# Mean nearest-neighbour distance and net spin moment per atom for crystals of space group I4/m that contain oxygen

The table lists the mean nearest-neighbour distance and net spin moment per atom of 9 crystals of space group I4/m that contain oxygen, calculated with PBEsol in VASP.

<table>
<tr><th>crystal</th><th>mean nearest-neighbour distance (Å)</th><th>net moment per atom (μB)</th></tr>
<tr><td>NbRuPb2O6</td><td>2.124</td><td>0.10</td></tr>
<tr><td>La2AlRuO6</td><td>2.015</td><td>0.10</td></tr>
<tr><td>CuPb2TeO6</td><td>2.094</td><td>0.10</td></tr>
<tr><td>Sr2CuTeO6</td><td>2.079</td><td>0.10</td></tr>
<tr><td>La2ScRuO6</td><td>2.105</td><td>0.10</td></tr>
<tr><td>Sr2NiSeO6</td><td>2.002</td><td>0.20</td></tr>
<tr><td>Sr2RuGeO6</td><td>2.039</td><td>0.20</td></tr>
<tr><td>Sr2NiMoO6</td><td>2.059</td><td>0.20</td></tr>
<tr><td>MnHO2</td><td>1.436</td><td>1.00</td></tr>
</table>

- Across the table the mean nearest-neighbour distance ranges from 1.436 Å for MnHO2 to 2.124 Å for NbRuPb2O6.
- The mean nearest-neighbour distance mostly runs against the net spin moment per atom. A crystal whose net spin moment per atom is larger usually has a smaller mean nearest-neighbour distance.
- An exception appears with Sr2NiMoO6, whose net spin moment per atom of 0.20 μB exceeds that of La2AlRuO6 (0.10 μB). Its mean nearest-neighbour distance, 2.059 Å, is nevertheless larger than that of La2AlRuO6, 2.015 Å.